For 12 point defects in crystals that contain strontium, the change in volume per atom and distance to the site's neighbours were calculated with PET-MAD-S 1.6 using UPET, and the results are collected in the table below.

| crystal | crystal structure | defect | change in volume (%) | mean distance to neighbours (Å) |
|---|---|---|---|---|
| SrCuH3 | cubic perovskite | Pt-doped, cell of 40 atoms | 3.51 | 1.914 |
| Sr2Cu3O5 | Cmmm | In-doped, cell of 40 atoms | 2.20 | 2.071 |
| BaSr2Ti3O9 | P-3m1 | Nb-doped, cell of 30 atoms | 1.63 | 1.993 |
| Sr6GaN5 | P6_3/mcm | Ba-doped, cell of 24 atoms | 1.47 | 2.679 |
| Sr3AlAs3 | Cmce | Si-doped, cell of 28 atoms | -0.21 | 2.395 |
| Sr5Si2Se | P4/mmm | 5% La | -0.82 | 3.144 |
| BaSrBi6 | P4/mmm | Lu-doped, cell of 32 atoms | -0.83 | 3.417 |
| SrPtSi | P2_13 | 12.5% Ca | -0.87 | 3.628 |
| Sr2ZnBi2 | Ibam | 12.5% La | -1.08 | 3.357 |
| SrTe | rock salt | Hg-doped, cell of 32 atoms | -1.19 | 3.269 |
| Sr2NCl | R-3m | 25% O | -1.64 | 2.641 |
| SrMg2 | P6_3/mmc | 25% Zr | -10.85 | 3.633 |

As a rule, though not in every case, the distance to the site's neighbours is smaller where the change in volume per atom is larger. Lu-doped BaSrBi6 and Sr2NCl with 25% O go against this tendency. Lu-doped BaSrBi6 has the larger change in volume per atom (-0.83 % against -1.64 %), yet its distance to the site's neighbours is larger (3.417 Å against 2.641 Å).

The comparison of SrPtSi with 12.5% Ca with Hg-doped SrTe also runs counter to the trend. With -0.87 %, SrPtSi with 12.5% Ca has the larger change in volume per atom (the value for Hg-doped SrTe is -1.19 %), but its distance to the site's neighbours of 3.628 Å is larger than the 3.269 Å obtained for Hg-doped SrTe. In terms of distance to the site's neighbours, the extremes are SrMg2 with 25% Zr (3.633 Å) and Pt-doped SrCuH3 (1.914 Å).